The table below collects the density of states near the Fermi level and mean nearest-neighbour distance for 11 crystals of the Cu3Au type, computed with rev-vdW-DF2 in CP2K. As for the mean atomic mass, that's read straight off the formula rather than computed.

```
crystal  DOS within 0.2 eV of the Fermi level (states/eV per atom)  mean nearest-neighbour distance (Å)  mean atomic mass (u)
HfRh3                                                        0.903                                2.779                121.81
MgPd3                                                        1.000                                2.801                 85.89
LuAl3                                                        0.331                                2.950                 63.98
AgPt3                                                        0.915                                2.817                173.28
CdPt3                                                        1.021                                2.848                174.41
InIr3                                                        1.067                                2.810                172.87
AlIr3                                                        1.042                                2.719                150.91
LuMg3                                                        0.796                                3.254                 61.97
LaPb3                                                        0.592                                3.539                190.13
GaIr3                                                        1.162                                2.733                161.60
Mg3Zn                                                        0.402                                3.080                 34.57
```

Broadly, crystals with a higher density of states near the Fermi level have a smaller mean nearest-neighbour distance, though not every pair follows this. One exception is CdPt3 against HfRh3: CdPt3 has the higher density of states near the Fermi level (1.021 states/eV per atom against 0.903 states/eV per atom), yet its mean nearest-neighbour distance is larger, 2.848 Å against 2.779 Å.